### Point defects in crystals that contain antimony: maximum gap near the Fermi level and maximum shift of a host atom

Listed below are 10 point defects in crystals that contain antimony together with their maximum gap near the Fermi level and maximum shift of a host atom, each obtained from a PBE calculation in the unnamed plane-wave code.

| crystal | crystal structure | defect | max. gap near the Fermi level (eV) | max. shift of a host atom (Å) |
|---|---|---|---|---|
| NaSb3F10 | P6_3 | Cu interstitial, cell of 29 atoms | 1.179 | 0.87 |
| Al3SbAs2 | I-4m2 | As vacancy, cell of 53 atoms | 0.255 | 0.32 |
| Mg3SbAs | Pmm2 | Mg interstitial, cell of 31 atoms | 0.285 | 0.26 |
| Mg6BiSbAs2 | C2 | Sb-on-As antisite (site 1 of 2), cell of 30 atoms | 0.562 | 0.26 |
| Bi3SbS6 | – | S vacancy (site 3 of 6), sheet, cell of 29 atoms | 0.973 | 0.22 |
| TaRuSb | half-Heusler | Sb-on-Ru antisite, cell of 24 atoms | 0.239 | 0.20 |
| Ba2BiSbCl2O4 | Amm2 | O vacancy, cell of 29 atoms | 1.742 | 0.20 |
| Sr3LiSbO6 | R-3c | Li-on-Sr antisite, cell of 44 atoms | 3.170 | 0.17 |
| Al4SbAs2P | P-42m | As-on-Sb antisite, cell of 64 atoms | 0.739 | 0.14 |
| Al5BiSb4 | I-4m2 | Al interstitial, cell of 51 atoms | 0.789 | 0.08 |

In terms of maximum gap near the Fermi level, the Li-on-Sr antisite in Sr3LiSbO6 (3.170 eV) and the Sb-on-Ru antisite in TaRuSb (0.239 eV) mark the two ends of the range. No clear relationship between the maximum gap near the Fermi level and the maximum shift of a host atom emerges from this table. The 4 crystals that contain arsenic have a mean maximum gap near the Fermi level of 0.460 eV, against 1.349 eV for the rest.